**Point defects in crystals that contain manganese compared by density of states near the Fermi level and maximum atomic spin moment**

Calculations with SCAN in VASP provide the density of states near the Fermi level and maximum atomic spin moment of the 6 point defects in crystals that contain manganese shown in the table below. Prior to these calculations, all structures were relaxed with PBE.

```
crystal   crystal structure                                                       defect  DOS within 0.4 eV of the Fermi level (states/eV per atom)  max. spin moment of an atom (μB)
MnNiGe             P6_3/mmc               25% Al, −2% biaxial strain in the (0001) plane                                                       0.47                               3.7
CsMn2P2              I4/mmm                                                       25% Cu                                                       0.37                               3.2
MnFe2Pt                Pmm2                                                       25% Pb                                                       0.70                               3.7
MnPdAs                P-62m  Pd-on-As antisite (next to 6 Mn and 3 Pd), cell of 27 atoms                                                       0.42                               4.2
LaMn2Ge2             I4/mmm                                 La vacancy, cell of 24 atoms                                                       0.67                               3.5
Mn2ZnSe4           I4_1/amd                                   Cu-doped, cell of 28 atoms                                                       0.34                               4.0
```

In these data, knowledge of the maximum atomic spin moment gives little indication of the density of states near the Fermi level. The density of states near the Fermi level is highest for MnFe2Pt with 25% Pb, at 0.70 states/eV per atom, and lowest for Cu-doped Mn2ZnSe4, at 0.34 states/eV per atom.